Band gap, mean nearest-neighbour distance, effective electron mass and effective hole mass of crystals of space group I2_12_12_1

The table below lists the band gap, mean nearest-neighbour distance, effective electron mass and effective hole mass of 15 crystals of space group I2_12_12_1. All values were calculated with r2SCAN in VASP 6.6.1.

```
crystal,band gap (eV),mean nearest-neighbour distance (Å),electron mass (mₑ),hole mass (mₑ)
InAgTeS,0.675,2.600,0.1,0.25
Cd2SeS,1.238,2.576,0.1,0.33
AlAgTeSe,1.595,2.538,0.2,0.50
InAgSeS,0.620,2.532,0.1,0.27
CdSiSbAs,0.488,2.516,0.1,0.11
HfSnS4,0.871,2.486,0.3,1.13
ZnSiSbAs,0.681,2.468,0.1,0.16
SnSeS,2.005,2.459,0.3,0.60
ZnSnAsP,0.755,2.442,0.1,0.14
GaAgSeS,1.221,2.389,0.1,0.41
MgSiAsP,1.558,2.357,0.3,0.32
ZnSiAsP,1.412,2.316,0.4,0.26
TiSeS,1.307,2.314,1.2,1.00
AlBAs2,1.204,2.203,0.3,0.28
LaGeNO2,0.430,2.046,0.3,1.27
```

The crystal with the largest mean nearest-neighbour distance is InAgTeS (2.600 Å), and the one with the smallest mean nearest-neighbour distance is LaGeNO2 (2.046 Å). Comparing any two crystals in the table, the one with the larger effective electron mass will usually have the smaller mean nearest-neighbour distance. This is a general pattern rather than a rule without exceptions. We can see an exception when we compare AlAgTeSe with ZnSiSbAs. AlAgTeSe has the larger effective electron mass (0.2 mₑ against 0.1 mₑ), and yet its mean nearest-neighbour distance of 2.538 Å is larger than the 2.468 Å of ZnSiSbAs. Let us look at one more case that does not follow the pattern. For HfSnS4 the effective electron mass is 0.3 mₑ and for GaAgSeS it is 0.1 mₑ, so HfSnS4 has the larger effective electron mass. Even so, its mean nearest-neighbour distance of 2.486 Å is larger than the value of 2.389 Å for GaAgSeS.